### Values of density of states near the Fermi level, Poisson's ratio and formation energy in crystals that contain phosphorus

For 7 crystals that contain phosphorus I have put together the density of states near the Fermi level, Poisson's ratio and formation energy below. None of these numbers are measured. They come from PBEsol calculations run in VASP 6.6.1.

```
crystal    structure  DOS within 0.2 eV of the Fermi level (states/eV per atom)  Poisson's ratio  formation energy (eV/atom)
In2PN           P3m1                                                       0.13           0.3399                        0.06
Ga4Sb3P        P-43m                                                       0.02           0.2525                       -0.14
Al2SbP          R-3m                                                       0.37           0.3566                       -0.17
NbP2          I4/mmm                                                       0.39           0.2323                       -0.71
Sr2NiCuP2      P-6m2                                                       0.39           0.2510                       -0.87
TaNbMoP3          R3                                                       0.42           0.2451                       -0.95
SrRu2P2       I4/mmm                                                       0.33           0.2402                       -0.96
```

The Poisson's ratio is highest for Al2SbP (0.3566) and lowest for NbP2 (0.2323). There is a tendency for a higher formation energy to go with a higher Poisson's ratio. It is a tendency, not a strict rule. Compare NbP2 with TaNbMoP3: the formation energy is -0.71 eV/atom for NbP2 and -0.95 eV/atom for TaNbMoP3, so NbP2 has the higher formation energy. Even so, its Poisson's ratio of 0.2323 is lower than the 0.2451 of TaNbMoP3.